## Density and minimum optical phonon frequency across crystals of space group Cm that contain oxygen

We calculated the density and minimum optical phonon frequency of 13 crystals of space group Cm that contain oxygen with PBE, using the unnamed plane-wave code, and collected the results in the table below.

```
crystal	density (g/cm³)	min. optical phonon at Γ (cm⁻¹)
SiGeN2O	3.64	203.1
Al3GaO6	4.09	153.2
Y2SiGeO7	4.24	89.2
Al3InO6	4.45	119.1
Mg2ZnCdO4	4.53	78.1
AlGaO3	4.66	123.2
Y2GeSnO7	4.73	80.5
NaLaZr2O6	5.10	-60.1
AlGa3O6	5.16	111.6
In2SiGeO7	5.17	95.3
ScGa3O6	5.25	85.0
Ga3InO6	5.87	68.9
GaInO3	6.09	44.9
```

The density is highest for GaInO3 (6.09 g/cm³) and lowest for SiGeN2O (3.64 g/cm³). On the whole, the minimum optical phonon frequency drops as the density rises, though not in every case.

AlGa3O6 and Mg2ZnCdO4 go against this. AlGa3O6 has the higher density (5.16 g/cm³ against 4.53 g/cm³), yet its minimum optical phonon frequency is higher (111.6 cm⁻¹ against 78.1 cm⁻¹). Compare NaLaZr2O6 and AlGa3O6. Their density is nearly equal, 5.10 g/cm³ and 5.16 g/cm³, while their minimum optical phonon frequency clearly differs, −60.1 cm⁻¹ and 111.6 cm⁻¹. Averaged over the 4 crystals that contain indium, the density is 5.39 g/cm³. For the others it is 4.60 g/cm³.

A negative frequency in this table stands for an imaginary one. It means the structure is not stable in this form.